## Computed band gap and effective electron mass of crystals that contain oxygen

Below you find the band gap and effective electron mass for 6 crystals that contain oxygen. The numbers are calculated values. We used PBE+D3(BJ) in CP2K. The geometry of each crystal was relaxed earlier, using PBE.

| crystal | band gap (eV) | electron mass (mₑ) |
|---|---|---|
| BaSr2MgGe2O8 (P-3m1) | 3.7 | 0.376 |
| SnSiO4 (P2_1) | 3.1 | 0.601 |
| Mg3Zn2O5 (C2/m) | 2.5 | 0.273 |
| Li7AgO4 (R-3m) | 2.1 | 0.831 |
| La4S5O (Cm) | 2.1 | 0.704 |
| NaLiCu2O4 (P-1) | 0.5 | 0.834 |

NaLiCu2O4 has the largest effective electron mass in the table, at 0.834 mₑ. Mg3Zn2O5 has the smallest effective electron mass, at 0.273 mₑ. In most cases a larger band gap goes with a smaller effective electron mass. Take BaSr2MgGe2O8 and Mg3Zn2O5. The band gap of BaSr2MgGe2O8 is larger, 3.7 eV against 2.5 eV. But its effective electron mass is larger, 0.376 mₑ against 0.273 mₑ.